Table of surface energy and mean nearest-neighbour distance for films that contain germanium

Below are the surface energy and mean nearest-neighbour distance of 20 films that contain germanium. All values were calculated with PET-OMAD-S using UPET 0.3.1.

| crystal | crystal structure | film | surface energy (J/m²) | mean nearest-neighbour distance (Å) |
|---|---|---|---|---|
| Si2GeSnC2(11-20) | P3m1 | 5.2 Å | 1.132 | 1.96 |
| Ge3C(11-20) | P6_3mc | 5.5 Å | 0.809 | 2.07 |
| GeSn3C2(11-20) | P3m1 | 3.7 Å | 0.811 | 2.16 |
| NiGe(010) | Pnma | 7.0 Å | 1.662 | 2.32 |
| CoGe(001) | P2_13 | 7.0 Å | 1.505 | 2.33 |
| Pd2Ir2SiGe(11-20) | P3m1 | 4.1 Å | 1.808 | 2.41 |
| Pt2SiGe(010) | P2_1/m | 5.5 Å | 1.488 | 2.41 |
| PdGe(010) | Pnma | 3.6 Å | 1.105 | 2.46 |
| TiPtGe(110) | half-Heusler | 6.3 Å | 1.999 | 2.50 |
| MoGe2(010) | Pnma | 3.5 Å | 1.886 | 2.51 |
| SiGe2Pb(010) | Cm | 6.3 Å | 0.608 | 2.52 |
| TiNbSi3Ge(100) | C2 | 8.4 Å | 1.922 | 2.54 |
| TiSiGe(110) | Fdd2 | 8.5 Å | 1.724 | 2.55 |
| Ge2SnSe2S(11-20) | P3m1 | 7.9 Å | 0.292 | 2.55 |
| W2Si3Ge(010) | Cmmm | 7.9 Å | 2.186 | 2.55 |
| LaRhGe3(100) | I4mm | 8.9 Å | 0.948 | 2.56 |
| WSiGe(100) | C2/m | 12.4 Å | 2.100 | 2.59 |
| ZrTiSi2Ge2(110) | F222 | 11.0 Å | 1.936 | 2.60 |
| YAlGe(100) | Cmcm | 6.1 Å | 1.284 | 2.76 |
| GeSn2Pb3(11-20) | P3m1 | 7.1 Å | 0.359 | 2.88 |

Of all entries, GeSn2Pb3(11-20) has the largest mean nearest-neighbour distance, at 2.88 Å, and Si2GeSnC2(11-20) the smallest, at 1.96 Å. No clear relation between surface energy and mean nearest-neighbour distance can be seen in this table.